Electron affinity, ionisation energy and minimum direct gap of films that contain cadmium

The table below gives electron affinity, ionisation energy and minimum direct gap for 6 films that contain cadmium. All values were obtained from revPBE calculations carried out in SIESTA. The calculations start from structures that had been relaxed with PBEsol.

```
crystal          crystal structure    film  electron affinity (eV)  ionisation energy (eV)  minimum direct gap (eV)
CdTiO3(10-11)                  R-3  17.3 Å                     2.9                   5.748                    2.991
Cd3TeSeS(11-20)               P3m1   8.7 Å                     3.8                   5.483                    1.706
CdGeP2(110)                  I-42d   4.0 Å                     4.1                   5.411                    1.305
Mg2CdO3(100)                  C2/m   6.6 Å                     2.6                   4.410                    2.103
CdHgTeS(11-20)                 R3m   8.7 Å                     3.8                   5.245                    1.423
HgCdSe2(11-20)                P3m1   8.7 Å                     4.1                   5.570                    1.431
```

Of all entries, CdTiO3(10-11) shows the largest minimum direct gap and CdGeP2(110) the smallest, at 2.991 eV and 1.305 eV respectively. The minimum direct gap and the electron affinity broadly move in opposite directions: a larger minimum direct gap usually goes with a smaller electron affinity. Compared with Mg2CdO3(100), CdTiO3(10-11) has a larger minimum direct gap (2.991 eV versus 2.103 eV) but an electron affinity that is larger (2.9 eV versus 2.6 eV), contrary to the general tendency.